**Density of states near the Fermi level, c-axis Drude plasma energy, formation energy and mean nearest-neighbour distance computed for a set of crystals of two elements**

We calculated density of states near the Fermi level, c-axis Drude plasma energy, formation energy and mean nearest-neighbour distance for 10 crystals of two elements. All values come from PBEsol calculations carried out in the unnamed code.

| crystal | structure | DOS within 0.2 eV of the Fermi level (states/eV per atom) | c-axis Drude plasma energy (eV) | formation energy (eV/atom) | mean nearest-neighbour distance (Å) |
|---|---|---|---|---|---|
| InAg5 | P-62m | 0.28 | 8.6 | −0.0509 | 2.8950 |
| AgAu2 | I4/mmm | 0.28 | 8.7 | −0.0166 | 2.8123 |
| InAu2 | I4/mmm | 0.33 | 7.9 | −0.1575 | 2.8172 |
| TaPt | P4/nmm | 0.47 | 4.1 | −0.6203 | 2.6846 |
| TaNi | P4/nmm | 0.54 | 4.1 | −0.2553 | 2.5627 |
| AuPd | R-3m | 0.70 | 5.9 | −0.0575 | 2.8068 |
| TaRh | P4/nmm | 0.82 | 3.9 | −0.4011 | 2.6093 |
| V2Mo | I4/mmm | 1.15 | 6.8 | −0.0941 | 2.6065 |
| Ti2Mo | I4/mmm | 1.64 | 3.7 | −0.0642 | 2.6716 |
| PdPt | R-3m | 1.88 | 7.3 | −0.0392 | 2.7474 |

There is a general tendency for a larger mean nearest-neighbour distance to go with a higher c-axis Drude plasma energy. The tendency does not hold for TaPt and V2Mo. Although the mean nearest-neighbour distance of TaPt is larger (2.6846 Å compared with 2.6065 Å), its c-axis Drude plasma energy of 4.1 eV is lower than the 6.8 eV of V2Mo.